r2SCAN calculations in VASP 6.6.1 supplied the change in volume per atom and distance to the site's neighbours of the 10 point defects in crystals that contain sulfur in the following table.

```
crystal     crystal structure                      defect  change in volume (%)  mean distance to neighbours (Å)
AuPS4                     I-4  Hg-doped, cell of 24 atoms                  3.13                            2.565
Cr2CdS4                spinel                    12.5% Pt                  0.27                            2.445
Cd6SeS5                    Cm   P-doped, cell of 24 atoms                  0.13                            2.529
AlGaCu2S4               I-42m                      25% Zn                  3.98                            2.338
CdHgS2                    R3m   I-doped, cell of 28 atoms                  3.96                            3.055
ZnCd3Se2S2               P3m1  Ga-doped, cell of 32 atoms                  1.11                            2.559
Ca3GeS                   Pnma                       25% N                 -4.78                            2.472
ZnCu2GeS4              Pmn2_1  In-doped, cell of 32 atoms                  1.74                            2.449
Pb7Se2S5                  P-1  Bi-doped, cell of 28 atoms                 -0.15                            2.909
Cu3AsS4                 P-43m  Se-doped, cell of 32 atoms                  1.10                            2.399
```

Between distance to the site's neighbours and change in volume per atom the table reveals no consistent trend. The largest change in volume per atom belongs to AlGaCu2S4 with 25% Zn (3.98 %) and the smallest to Ca3GeS with 25% N (-4.78 %). With nearly equal distance to the site's neighbours, 2.472 Å for Ca3GeS with 25% N and 2.449 Å for In-doped ZnCu2GeS4, the two crystals differ clearly in change in volume per atom: -4.78 % against 1.74 %.